Crystals that contain rhenium compared by formation energy and density

For 11 crystals that contain rhenium, the formation energy and density were computed with PBE, using VASP. The results are given in the table. The mean atomic mass in the table is not a result of the calculations. It follows directly from the formula.

```
crystal     structure  formation energy (eV/atom)  density (g/cm³)  mean atomic mass (u)
Sr2LiReO6       Fm-3m                       -2.33            6.149                 46.44
MnHg2ReO6       Fm-3m                       -0.90            9.876                 73.83
BaReO3       P6_3/mmc                       -1.89            7.904                 74.31
TaReMo2P4        Pmm2                       -0.61            9.586                 85.37
NiReP            Pnma                       -0.26           12.509                 91.96
Re3MoTe4S4        R3m                       -0.43            8.079                107.77
YIr2ReSi2        Cmmm                       -0.66           11.940                119.29
ScRe6Ge6       P6/mmm                        0.12           12.563                122.92
CuRe           P4/mmm                        0.37           15.290                124.88
Re2C         P6_3/mmc                       -0.07           18.187                128.14
BaReBi2         I-4m2                        0.10            9.983                185.38
```

Crystals with a higher density mostly have a higher formation energy as well, though this is a tendency and not a strict rule. The trend does not hold for MnHg2ReO6 and Re3MoTe4S4. The density is 9.876 g/cm³ for MnHg2ReO6 and 8.079 g/cm³ for Re3MoTe4S4, while the formation energy is -0.90 eV/atom and -0.43 eV/atom respectively, so the formation energy of MnHg2ReO6 is lower. Re2C has the highest density in the table (18.187 g/cm³), and Sr2LiReO6 the lowest (6.149 g/cm³). The mean density is 7.976 g/cm³ for the 3 crystals that contain oxygen and 12.267 g/cm³ for all others. Keep in mind that volumes from PBE tend to be slightly larger than measured ones, which makes the densities slightly too low.